This table holds calculated formation energy, net spin moment per atom and degree of spin polarisation near the Fermi level for 11 crystals of four elements. The calculations were done in VASP at the PBE level.

| crystal | structure | formation energy (eV/atom) | net moment per atom (μB) | degree of spin polarisation (%) |
|---|---|---|---|---|
| NaLaRu2O6 | Fm-3m | −1.64 | 0.326 | 6 |
| Hf2CoPt3Si4 | P-4m2 | −0.73 | 0.060 | 1 |
| MnFe5Ge2Sn2 | Cm | −0.04 | 1.107 | 6 |
| ZnCd2CuO4 | Pm | −0.91 | 0.125 | 87 |
| NbCrS2O2 | Cmmm | −1.42 | 0.463 | 43 |
| K2FeCoSe4 | C2 | −0.67 | 0.128 | 82 |
| MnFeCo2Ni4 | P-4m2 | −0.05 | 1.444 | 29 |
| LiGd2ZnIn2 | P-6m2 | −0.39 | 2.521 | 18 |
| Cr6PdRuN2 | P4/mmm | −0.20 | 0.432 | 19 |
| YZrFe2Co2 | Imm2 | −0.20 | 0.808 | 45 |
| LaTi2BiO6 | P4/mmm | −2.60 | 0.043 | 5 |

No crystal in the table exceeds the net spin moment per atom of LiGd2ZnIn2, which is 2.521 μB, and none falls below that of LaTi2BiO6, which is 0.043 μB. In most cases, the crystals with a larger net spin moment per atom are also those with a higher formation energy. Compare NaLaRu2O6 with Hf2CoPt3Si4. The net spin moment per atom of NaLaRu2O6 is larger (0.326 μB against 0.060 μB), while its formation energy is lower (−1.64 eV/atom against −0.73 eV/atom), contrary to the tendency. Averaged over the 4 crystals that contain oxygen, the net spin moment per atom is 0.239 μB. The remaining crystals give a mean of 0.929 μB.